# Films with (10-10) faces: electron affinity, minimum direct gap and ionisation energy from calculation

The values in the table are the electron affinity, minimum direct gap and ionisation energy of 13 films with (10-10) faces, each calculated with PBE in CP2K 2026.2. All crystal structures had been relaxed beforehand using PBEsol.

| crystal | crystal structure | film | electron affinity (eV) | minimum direct gap (eV) | ionisation energy (eV) |
|---|---|---|---|---|---|
| Ge(10-10) | P6_3/mmc | 13.8 Å, H-capped | 3.21 | 0.6 | 3.703 |
| Pb2SeS(10-10) | R-3m | 3.7 Å | 3.71 | 0.9 | 4.296 |
| Sc2Al3InN6(10-10) | P31m | 9.8 Å | 2.23 | 2.1 | 4.342 |
| ScAlN2(10-10) | R-3m | 5.3 Å | 4.03 | 0.6 | 4.482 |
| TiSiC2(10-10) | P6_3mc | 5.6 Å | 4.26 | 1.0 | 5.265 |
| MgO(10-10) | wurtzite | 5.7 Å | 2.57 | 2.9 | 5.369 |
| HgSe(10-10) | P3_121 | 13.5 Å | 4.66 | 1.0 | 5.574 |
| GaN(10-10) | – | 8 Å, Ga at the surface | 3.99 | 1.7 | 5.651 |
| CdS(10-10) | wurtzite | 7.2 Å | 4.20 | 1.7 | 5.886 |
| ZnS(10-10) | wurtzite | 16.4 Å | 3.67 | 2.3 | 5.967 |
| CsRbCl2(10-10) | P-3m1 | 16.0 Å | 1.71 | 4.6 | 6.255 |
| LuF3(10-10) | P-3m1 | 10.1 Å | 2.16 | 6.6 | 8.726 |
| AlF3(10-10) | R-3c | 5.7 Å | 3.98 | 6.0 | 9.948 |

At one end of the range was AlF3(10-10), with an ionisation energy of 9.948 eV. At the other was Ge(10-10), with 3.703 eV. Broadly, the crystals with the larger minimum direct gaps were also those with the higher ionisation energies. The tendency did not hold for Sc2Al3InN6(10-10) and HgSe(10-10). Although Sc2Al3InN6(10-10) had the larger minimum direct gap, 2.1 eV against 1.0 eV, its ionisation energy was lower (4.342 eV against 5.574 eV). The comparison of MgO(10-10) with CdS(10-10) turned up a further case. The minimum direct gap of MgO(10-10) was larger (2.9 eV versus 1.7 eV), and yet the ionisation energy of MgO(10-10) was lower (5.369 eV versus 5.886 eV).